Carbon vacancies: calculated maximum gap near the Fermi level and maximum shift of a host atom

The table lists the maximum gap near the Fermi level and maximum shift of a host atom of 8 carbon vacancies, which we calculate with PBE in Quantum ESPRESSO.

\begin{tabular}{lrrrr}
\hline
crystal & crystal structure & defect & max. gap near the Fermi level (eV) & max. shift of a host atom (Å) \\
\hline
SiC & I-4m2 & C vacancy, +1\% biaxial strain in the (001) plane, cell of 31 atoms & 1.29 & 0.084 \\
Y3C2I & P-3m1 & C vacancy, cell of 23 atoms & 0.24 & 0.105 \\
C & diamond & C vacancy, cell of 31 atoms & 1.85 & 0.119 \\
CO2 & P4\_12\_12 & C vacancy, cell of 23 atoms & 6.12 & 0.176 \\
HfSiC2 & P3m1 & C vacancy (next to 1 Hf and 3 Si), cell of 31 atoms & 0.28 & 0.222 \\
Si3Pb2C5 & C2 & C vacancy (site 2 of 3), cell of 29 atoms & 0.77 & 0.275 \\
CaSc2CO2 & I4/mmm & C vacancy, cell of 29 atoms & 0.40 & 0.426 \\
In2CS & R3m & C vacancy, cell of 27 atoms & 0.76 & 0.733 \\
\hline
\end{tabular}

The C vacancy in SiC gives the smallest maximum shift of a host atom we find in this table, 0.084 Å, while the C vacancy in In2CS gives the largest maximum shift of a host atom, 0.733 Å. In this table, maximum shift of a host atom and maximum gap near the Fermi level show no clear relation.